## Calculated mean nearest-neighbour distance and minimum direct gap of crystals of space group Ama2

For each of the 8 crystals of space group Ama2 below, the mean nearest-neighbour distance and minimum direct gap were calculated with PBEsol, using Quantum ESPRESSO.

| crystal | mean nearest-neighbour distance (Å) | minimum direct gap (eV) |
|---|---|---|
| SiO2 | 1.620 | 5.71 |
| LiHS | 1.729 | 3.23 |
| Ga2SnO4 | 1.885 | 3.02 |
| AuBiO3 | 2.067 | 1.12 |
| In2PbO4 | 2.072 | 2.46 |
| SiGe | 2.376 | 0.35 |
| ZnGa2Se4 | 2.405 | 0.77 |
| KTaCu2Se4 | 2.527 | 1.59 |

- Where the minimum direct gap is larger, the mean nearest-neighbour distance is usually smaller, although the relation is not strict.
- The tendency does not hold for KTaCu2Se4 and SiGe. Although KTaCu2Se4 has a larger minimum direct gap (1.59 eV, against 0.35 eV for SiGe), its mean nearest-neighbour distance of 2.527 Å is larger than the 2.376 Å of SiGe.
- In terms of mean nearest-neighbour distance, KTaCu2Se4 comes top with 2.527 Å and SiO2 bottom with 1.620 Å.